## Calculated mean nearest-neighbour distance, density, maximum atomic spin moment and formation energy for crystals that contain iron

This table lists the mean nearest-neighbour distance, density, maximum atomic spin moment and formation energy of 15 crystals that contain iron, as calculated with PBE in VASP.

```
crystal,mean nearest-neighbour distance (Å),density (g/cm³),max. spin moment of an atom (μB),formation energy (eV/atom)
LiFe3Co3Ge4 (R3m),2.42,7.7,1.9,-0.1903
Fe5SiB2 (I4/mcm),2.10,7.0,2.1,-0.3570
FeGe (zinc blende),2.35,5.4,2.1,0.7725
Mn2FeCo2 (I4/mmm),2.42,8.8,2.4,0.0514
FeCu3 (P4/mmm),2.54,8.6,2.6,0.0806
ScFeBiO (P4/nmm),2.39,7.6,2.6,-1.3884
KFeS2 (C2/c),2.49,2.6,2.7,-0.8477
FeCu3 (Fm-3m),2.50,8.5,2.8,0.1719
Sr2MnFeO6 (P4/mmm),2.08,5.6,2.9,-2.1189
MnFeCo9Pt (P3m1),2.51,10.0,3.0,0.0279
Mn4Fe3Co4Ni4Cu (I4mm),2.45,8.1,3.3,-0.0129
MnFe2Ni7Pt2 (Pmmm),2.54,11.0,3.5,-0.1641
BaZrFe2O6 (R3),2.04,5.7,3.7,-2.1674
ScTiFe2O6 (R3),1.97,4.6,3.8,-2.2720
LuFeBi2O6 (R3),2.11,8.7,4.0,-1.7949
```

- Of all entries, FeGe has the highest formation energy, at 0.7725 eV/atom, and ScTiFe2O6 the lowest, at -2.2720 eV/atom.
- The table shows a tendency for a higher formation energy to go along with a larger mean nearest-neighbour distance.
- Not every pair follows this. For FeGe, the formation energy is higher than for MnFe2Ni7Pt2 (0.7725 eV/atom against -0.1641 eV/atom), but the mean nearest-neighbour distance is smaller (2.35 Å against 2.54 Å).
- Formation energy averages -1.9483 eV/atom among the 5 crystals that contain oxygen and -0.0468 eV/atom among the others.